In the table that follows, each of 9 crystals that contain lutetium is listed with its volume per atom and band gap, as calculated in GPAW with rSCAN.

```
crystal        structure  volume per atom (Å³)  band gap (eV)
LuAl2GaO6             Cm                11.191            4.0
LuGaO3          P6_3/mmc                12.035            2.8
Lu2CoRu5B4          Cmmm                12.486            0.0
LuYSi2O7              C2                12.790            5.4
LuGa5Co           P4/mmm                16.320            0.0
LuGa3         Cu3Au type                18.003            0.0
LuS            rock salt                19.256            0.0
LuCdSn      half-Heusler                26.120            0.0
LuBi           rock salt                29.825            0.0
```

As a rule, though not without exceptions, a larger band gap goes together with a smaller volume per atom in this table. LuYSi2O7 and LuGaO3 go against this tendency. LuYSi2O7 has the larger band gap (5.4 eV against 2.8 eV), yet its volume per atom is larger: 12.790 Å³ against 12.035 Å³. The volume per atom ranges from 11.191 Å³ for LuAl2GaO6 up to 29.825 Å³ for LuBi.